The table lists the formation energy, mean nearest-neighbour distance and density of 7 crystals that contain titanium, calculated with PBE in GPAW 26.7.0.

```
crystal,formation energy (eV/atom),mean nearest-neighbour distance (Å),density (g/cm³)
TiZn (CsCl type),-0.190,2.721,6.060
Ti2TaVSi4 (Pmm2),-0.390,2.624,6.138
TiTaSi4 (P2_1/m),-0.416,2.520,6.398
HfTi2NbSi4 (Pmmm),-0.450,2.610,6.299
TiAlNi2 (Heusler),-0.625,2.554,6.225
Hf3Ti5Si8 (Pm),-0.768,2.524,6.534
Sr2TiSi2O8 (P4bm),-2.943,1.797,3.654
```

TiZn has the largest mean nearest-neighbour distance in the table, 2.721 Å, and Sr2TiSi2O8 the smallest, 1.797 Å. A higher formation energy mostly goes with a larger mean nearest-neighbour distance in this table. The tendency does not hold for TiTaSi4 and TiAlNi2: TiTaSi4 has the higher formation energy, -0.416 eV/atom against -0.625 eV/atom, but a smaller mean nearest-neighbour distance, 2.520 Å against 2.554 Å.